Crystals of space group Fmmm compared by density of states near the Fermi level, density and mean nearest-neighbour distance

This table holds 12 crystals of space group Fmmm. Each row gives the density of states near the Fermi level, density and mean nearest-neighbour distance, calculated with PBE in VASP.

| crystal | DOS within 0.2 eV of the Fermi level (states/eV per atom) | density (g/cm³) | mean nearest-neighbour distance (Å) |
|---|---|---|---|
| CaSbBr | 0.3 | 4.5 | 2.94 |
| ZnCuSn | 0.3 | 7.2 | 2.69 |
| GeSn | 0.4 | 6.6 | 2.73 |
| VW4 | 0.5 | 16.7 | 2.69 |
| TaMo6 | 0.5 | 11.1 | 2.73 |
| SrSbBr | 0.5 | 4.6 | 3.01 |
| Nb2W3 | 0.5 | 14.6 | 2.76 |
| AgW4 | 0.5 | 17.0 | 2.74 |
| TaReB | 0.6 | 16.6 | 2.39 |
| BaSbBr | 0.7 | 4.8 | 3.11 |
| VRe4 | 0.9 | 18.0 | 2.63 |
| Hf2Nb3 | 1.6 | 10.8 | 2.83 |

TaReB shows the smallest mean nearest-neighbour distance, 2.39 Å. BaSbBr shows the largest, 3.11 Å. Crystals with a higher density mostly have a smaller mean nearest-neighbour distance. ZnCuSn has a density of 7.2 g/cm³ and a mean nearest-neighbour distance of 2.69 Å. AgW4 has a higher density, 17.0 g/cm³. Its mean nearest-neighbour distance, 2.74 Å, is nonetheless larger. This pair goes against the trend. Follow one element down its group: CaSbBr 2.94 Å, SrSbBr 3.01 Å, BaSbBr 3.11 Å. The mean nearest-neighbour distance rises at each step.